## Comparing band gap and formation energy across crystals that contain zinc

The following table covers 11 crystals that contain zinc. It shows their calculated band gap and formation energy, obtained with PBE in Quantum ESPRESSO. One column needs no calculation at all. The mean atomic mass comes straight from the chemical formula.

| crystal | structure | mean atomic mass (u) | band gap (eV) | formation energy (eV/atom) |
|---|---|---|---|---|
| CaZnPI | R3m | 66 | 1.567 | -0.9722 |
| MgZnCd2Se4 | Pm | 79 | 0.983 | -0.7808 |
| MgZn6O7 | Cm | 38 | 0.949 | -1.5833 |
| MgZn2CdO4 | P-42m | 41 | 0.828 | -1.5824 |
| ZnPbS2 | R-3m | 84 | 0.206 | -0.4728 |
| Zn3Cd3Te4Se2 | P3m1 | 100 | 0.175 | -0.4844 |
| ZnCdO2 | P-6m2 | 52 | 0.000 | -1.0600 |
| ZnSnO3 | Cm | 46 | 0.000 | -1.3483 |
| Zn3Cu2Au7 | P-62m | 142 | 0.000 | -0.0708 |
| Li2MnZnO4 | P-6m2 | 25 | 0.000 | -1.6423 |
| ZnFeNiAg | Pmm2 | 72 | 0.000 | 0.1551 |

For the band gap, a mean of 0.920 eV holds for the 3 crystals that contain magnesium, and a mean of 0.243 eV for the others. Knowing the band gap of a crystal here tells us little about its formation energy. The two are not clearly related.